**Calculated electron affinity and band gap of films with (100) faces**

This table collects calculated electron affinity and band gap for 9 films with (100) faces, obtained with HSE06+D3(BJ) in VASP. Before these calculations, all structures had been relaxed with PBEsol.

| crystal | crystal structure | film | electron affinity (eV) | band gap (eV) |
|---|---|---|---|---|
| Al2Ga3Sb5(100) | Imm2 | 8.7 Å | 3.8 | 1.21 |
| GaInSb2(100) | Pmn2_1 | 4.4 Å | 3.5 | 1.92 |
| Al5As4P(100) | Imm2 | 6.0 Å | 5.0 | 0.86 |
| Ga2O3(100) | – | 12 Å, Ga at the surface | 4.2 | 4.05 |
| KCdSb(100) | P4/nmm | 11.9 Å | 2.9 | 0.79 |
| Al5Sb2P3(100) | I-4m2 | 8.1 Å | 4.1 | 1.28 |
| In3SbP2(100) | I-4m2 | 6.5 Å | 4.4 | 0.65 |
| KZnBi(100) | P4/nmm | 4.7 Å | 2.5 | 0.48 |
| ZnCd4Se2S3(100) | Imm2 | 6.2 Å | 3.7 | 2.75 |

In this table, electron affinity and band gap show no clear relation. The largest band gap in the table belongs to Ga2O3(100) (4.05 eV), the smallest to KZnBi(100) (0.48 eV). For the 3 crystals that contain gallium, the mean band gap comes to 2.39 eV. The remaining crystals average 1.14 eV.